## Calculated mean nearest-neighbour distance and minimum direct gap of crystals that contain arsenic

The table below lists the mean nearest-neighbour distance and minimum direct gap of 9 crystals that contain arsenic, calculated with LDA in SIESTA 5.4.2.

```
crystal	mean nearest-neighbour distance (Å)	minimum direct gap (eV)
HfTiAs2Br2 (Pm)	2.56	0.9
MgGeAs2 (I-42d)	2.48	0.6
Al3SbAsP (P3m1)	2.44	0.7
Ga2InAs2P (Imm2)	2.44	0.3
IrAs2 (P2_1/c)	2.44	1.1
MgSiAs2 (Pna2_1)	2.40	1.7
Al2AsP (P-4m2)	2.39	1.3
Al3AsP2 (Imm2)	2.37	1.5
AlGa5As2P4 (Cm)	2.36	1.3
```

The table shows a tendency for the mean nearest-neighbour distance to be smaller in crystals whose minimum direct gap is larger. The comparison of HfTiAs2Br2 with Ga2InAs2P departs from the trend: the minimum direct gap is 0.9 eV for HfTiAs2Br2 and 0.3 eV for Ga2InAs2P, but the mean nearest-neighbour distance is 2.56 Å and 2.44 Å, so HfTiAs2Br2 has the larger value. Among these crystals, MgSiAs2 has the largest minimum direct gap, at 1.7 eV, and Ga2InAs2P the smallest, at 0.3 eV.